The minimum direct gaps of 17 crystals of four elements are given below. These values come from calculations with MS2 in GPAW. Before these calculations, all structures had been relaxed with HSE06. The calculations do not produce the mean atomic mass. That value is fixed by the composition of each crystal.

```
crystal             minimum direct gap (eV)  mean atomic mass (u)
GaBiSO6 (P312)                        2.786                  45.2
GaBiTeO6 (P312)                       2.763                  55.8
GaBiSeO6 (P312)                       2.083                  50.4
Sr2AgAuO4 (C2/m)                      1.956                  68.0
Sr2LiAuO4 (P4/mmm)                    1.850                  55.4
AlGa2As2P (Imm2)                      1.819                  57.9
GaWBiO6 (P312)                        1.794                  62.1
Sr2CuAuO4 (C2/m)                      1.724                  62.5
Al3CuP2S2 (P-4m2)                     1.443                  33.8
AlCd2AgTe4 (I-42m)                    1.211                 108.8
Al2CuAsS2 (I-4m2)                     1.190                  42.8
Al3CuP2Se2 (P-4m2)                    1.157                  45.5
Al2CuAsTe2 (I-4m2)                    1.091                  74.6
Al2CuAsSe2 (I-4m2)                    1.074                  58.4
Al3CuP2Te2 (P-4m2)                    0.818                  57.7
TiCu2HgS4 (I-42m)                     0.624                  63.0
Cu2ZnSnS4 (I-4)                       0.420                  54.9
```

Look at the column for the minimum direct gap. Its largest entry, 2.786 eV, is that of GaBiSO6. Its smallest entry, 0.420 eV, is that of Cu2ZnSnS4. Does the mean atomic mass follow the minimum direct gap? For these crystals, no clear pattern emerges. Look at Al2CuAsS2 1.190 eV, Al2CuAsSe2 1.074 eV, Al2CuAsTe2 1.091 eV. The crystals differ only in one element, which descends its group. The minimum direct gap neither rises nor falls all the way.